### Band gap, density and lattice parameter a of crystals with the zinc-blende structure: calculated values

Listed below are 7 crystals with the zinc-blende structure with their band gap, density and lattice parameter a. These are calculated values, obtained with revPBE in VASP. I would add that revPBE tends to give band gaps smaller than those measured.

```
crystal  band gap (eV)  density (g/cm³)  a (Å)
HgTe               0.0              7.2   6.73
GaAs               0.1              4.9   5.79
InP                0.4              4.5   6.00
CdTe               0.6              5.3   6.69
CdS                1.1              4.5   5.99
GaP                1.5              3.9   5.54
BeTe               2.1              4.9   5.71
```

The band gap is largest for BeTe and smallest for HgTe, at 2.1 eV and 0.0 eV. There is a general tendency for the lattice parameter a to be smaller where the band gap is larger. An exception can be seen in CdTe, whose band gap (0.6 eV) is larger than that of GaAs (0.1 eV), while its lattice parameter a (6.69 Å) is larger than that of GaAs (5.79 Å).